Calculated mean nearest-neighbour distance, density and band gap of crystals that contain fluorine

The mean nearest-neighbour distance, density and band gap of 14 crystals that contain fluorine were obtained from LDA calculations run in VASP, and the results are tabulated here.

```
crystal             structure  mean nearest-neighbour distance (Å)  density (g/cm³)  band gap (eV)
CsKMoF6                 F-43m                                2.178            4.187           0.00
RbCuF3       cubic perovskite                                2.156            5.417           0.00
CdHgPF                  P-6m2                                2.452            7.412           0.00
CsKRuF6                 F-43m                                2.147            4.363           0.00
KZnCO3F                 P-6m2                                1.662            3.681           1.45
CsKWF6               P4_2/mmc                                2.172            5.292           0.00
CsSnF3       cubic perovskite                                2.508            5.159           1.05
Rb2In2Br3F3               R3m                                2.495            4.654           2.24
YF3                      Immm                                2.213            4.313           7.14
MgF2                   rutile                                1.949            3.321           7.10
MgF2                     Pa-3                                1.986            3.601           7.11
AlF3                ReO3 type                                1.785            3.065           7.61
VOF                      R-3m                                2.041            5.211           0.58
CsKWF6                 P4/nmm                                2.167            5.275           0.00
```

- Where the density was higher, the band gap was usually smaller.
- CsSnF3 and CsKMoF6 went against this. With a density of 5.159 g/cm³, CsSnF3 exceeded CsKMoF6, at 4.187 g/cm³, yet the band gap of CsSnF3 was 1.05 eV and thus larger than the 0.00 eV of CsKMoF6.
- Of the crystals in the table, 5 contain caesium. Their band gap averaged 0.21 eV, whereas the others averaged 3.69 eV.
- A pair with nearly equal density was CsKRuF6, at 4.363 g/cm³, and YF3, at 4.313 g/cm³. The band gap was 0.00 eV for the first and 7.14 eV for the second.

Measured band gaps are usually larger than those calculated with LDA. With LDA, volumes tend to come out slightly too small, and densities correspondingly slightly too high.